Maximum atomic spin moment, change in volume per atom and distance to the site's neighbours for a set of point defects in crystals that contain vanadium

This entry collects 12 point defects in crystals that contain vanadium. For each one, the maximum atomic spin moment, change in volume per atom and distance to the site's neighbours were calculated with PBEsol, and the runs were done in Quantum ESPRESSO 7.5.

```
crystal	crystal structure	defect	max. spin moment of an atom (μB)	change in volume (%)	mean distance to neighbours (Å)
VMnCS	P3m1	12.5% N	1.945	-0.39	2.1124
HfVO4	Cmmm	Ta-doped, cell of 24 atoms	1.002	-0.37	1.9797
BaSrVSbO6	F-43m	Rb-doped, cell of 40 atoms	1.294	-0.29	2.9314
V2AlO4	Imma	Mn-doped, cell of 28 atoms	3.841	0.37	2.0852
TaNbV2O10	P4	10% N	0.439	0.61	1.7577
ZrVCoSi2	I-4m2	10% Ge	0.893	0.61	2.3944
VO	rock salt	Mo-doped, cell of 32 atoms	1.633	1.13	2.1391
LaVO4	I4_1/amd	12.5% N	0.502	1.55	1.7672
LiVO2	P4/mmm	Mg-doped, cell of 32 atoms	1.132	2.31	2.0198
MgV2O6	C2/m	16.7% N	0.526	4.43	1.7408
Mg2V2O7	P-1	7.14% As	0.408	7.98	1.9547
LiVO3	R-3	25% Pb	0.271	13.87	2.4864
```

At 3.841 μB, Mn-doped V2AlO4 tops the table in maximum atomic spin moment, while LiVO3 with 25% Pb sits at the bottom with 0.271 μB. By and large, the change in volume per atom and the maximum atomic spin moment move in opposite directions here: where the change in volume per atom is larger, the maximum atomic spin moment is usually smaller. Compare Mg-doped LiVO2 with TaNbV2O10 with 10% N. The change in volume per atom is 2.31 % for Mg-doped LiVO2 and 0.61 % for TaNbV2O10 with 10% N, so Mg-doped LiVO2 has the larger change in volume per atom. Even so, its maximum atomic spin moment is larger: 1.132 μB against 0.439 μB.